### Crystals of space group P-3m1 that contain selenium: density of states near the Fermi level, lattice parameter a and formation energy

The table covers 13 crystals of space group P-3m1 that contain selenium. For each one it lists the density of states near the Fermi level, lattice parameter a and formation energy, as calculated in VASP with r2SCAN.

| crystal | DOS within 0.2 eV of the Fermi level (states/eV per atom) | a (Å) | formation energy (eV/atom) |
|---|---|---|---|
| Bi2SbSe3 | 0.550 | 4.544 | -0.096 |
| Zr2HfSe6 | 0.269 | 4.502 | -1.182 |
| Hg2SnTe2Se | 0.270 | 4.283 | -0.157 |
| Cd2SnTe2Se | 0.146 | 4.280 | -0.418 |
| Cd3TeSe2 | 0.164 | 4.103 | -0.544 |
| Zn2SnTe2Se | 0.167 | 4.093 | -0.291 |
| ZnHg2TeSe2 | 0.413 | 4.011 | -0.177 |
| ZnCd2TeSe2 | 0.179 | 4.005 | -0.476 |
| Mg2ZnTeSe2 | 0.046 | 3.945 | -0.937 |
| PdPtSe2 | 0.435 | 3.859 | -0.214 |
| GaAuSe2 | 0.332 | 3.757 | -0.117 |
| AlAuSe2 | 0.249 | 3.711 | -0.336 |
| Cd3SeO2 | 0.115 | 3.567 | -0.916 |

In most cases, going to a crystal with a higher formation energy also brings a higher density of states near the Fermi level. The tendency does not hold everywhere. Take Cd2SnTe2Se and Zr2HfSe6: Cd2SnTe2Se has the higher formation energy, -0.418 eV/atom against -1.182 eV/atom, but its density of states near the Fermi level of 0.146 states/eV per atom is lower than the 0.269 states/eV per atom of Zr2HfSe6. Of all the crystals listed, Bi2SbSe3 has the highest density of states near the Fermi level (0.550 states/eV per atom) and Mg2ZnTeSe2 the lowest (0.046 states/eV per atom).